The following density of states near the Fermi level, degree of spin polarisation near the Fermi level and maximum atomic spin moment of 6 crystals of four elements come from calculations I ran in SIESTA 5.4.2 with optB88-vdW. Structural relaxation was done separately, with r2SCAN, before these runs. Unlike the other columns, the mean atomic mass is fixed by the formula. Calculations of this kind do not show whether all of these crystals can be made, and some of them exist only on paper.

```
crystal	mean atomic mass (u)	DOS within 0.2 eV of the Fermi level (states/eV per atom)	degree of spin polarisation (%)	max. spin moment of an atom (μB)
HfTiCrN3 (Imm2)	53.4	0.354	22	2.272
KLaRu2O6 (Imm2)	47.6	0.531	14	1.168
NaLaRu2O6 (Imm2)	46.0	0.633	16	1.092
BaSrRu2O6 (Imm2)	52.3	0.589	4	0.993
LiLaRu2O6 (Imm2)	44.4	0.757	6	0.770
Y2TiAlO6 (P4/mmm)	34.9	0.355	40	0.396
```

The maximum atomic spin moment is largest for HfTiCrN3 and smallest for Y2TiAlO6. I see a general tendency for maximum atomic spin moment and mean atomic mass to increase together. KLaRu2O6 and BaSrRu2O6 go against this: KLaRu2O6 has the larger maximum atomic spin moment of the two (1.168 μB against 0.993 μB), yet its mean atomic mass is lower (47.6 u against 52.3 u). I find a steady increase in maximum atomic spin moment as one element moves down its group: LiLaRu2O6 0.770 μB, NaLaRu2O6 1.092 μB, KLaRu2O6 1.168 μB.